## Calculated Young's modulus, mean nearest-neighbour distance, maximum zone-centre phonon frequency without LO shift and Poisson's ratio for crystals that contain platinum

For 17 crystals that contain platinum, we calculated the Young's modulus, mean nearest-neighbour distance, maximum zone-centre phonon frequency without LO shift and Poisson's ratio with EAM, using LAMMPS 22 Jul 2025, and collect the results here.

```
crystal             Young's modulus (GPa)  mean nearest-neighbour distance (Å)  max. phonon at Γ, no LO shift (cm⁻¹)  Poisson's ratio
CuPt8 (I4/mmm)                     200.01                                 2.71                                   184             0.38
Cu2AgPt (I-4m2)                    114.96                                 2.67                                   225             0.36
FePt (P4/mmm)                      160.24                                 2.62                                   232             0.38
Fe4NiPd2Pt (C2/m)                  138.75                                 2.60                                   268             0.35
TiFeNi3Pt3 (P-4m2)                 145.37                                 2.56                                   275             0.37
Co3NiPdPt (Pmm2)                   156.71                                 2.53                                   276             0.36
CoNiPt (P3m1)                      157.15                                 2.52                                   278             0.36
Co3Cu3Pt2 (P4mm)                   141.85                                 2.54                                   278             0.36
AlCuPt2 (I-4m2)                    165.49                                 2.70                                   283             0.37
NiCu6Pt (P4/mmm)                   157.13                                 2.53                                   287             0.32
Ti4Al7Pt (Pmmm)                     67.06                                 2.82                                   296             0.34
FeCo2Pt (Pmm2)                     124.66                                 2.50                                   303             0.40
Fe3Co4Ni4Pt (Pmm2)                 153.66                                 2.50                                   305             0.35
CoNi6Pt (P4/mmm)                   198.93                                 2.49                                   308             0.33
FeNi6Pt (P4/mmm)                   188.93                                 2.49                                   308             0.33
Fe9CoPt2 (C2/m)                    231.97                                 2.45                                   323             0.32
Al3Cu2Pt (Fmm2)                     50.60                                 2.53                                   331             0.40
```

On the whole, entries whose mean nearest-neighbour distance is larger show a lower maximum zone-centre phonon frequency without LO shift. Compare Ti4Al7Pt and TiFeNi3Pt3: Ti4Al7Pt has the larger mean nearest-neighbour distance, 2.82 Å against 2.56 Å, yet its maximum zone-centre phonon frequency without LO shift of 296 cm⁻¹ is higher than the 275 cm⁻¹ found for TiFeNi3Pt3.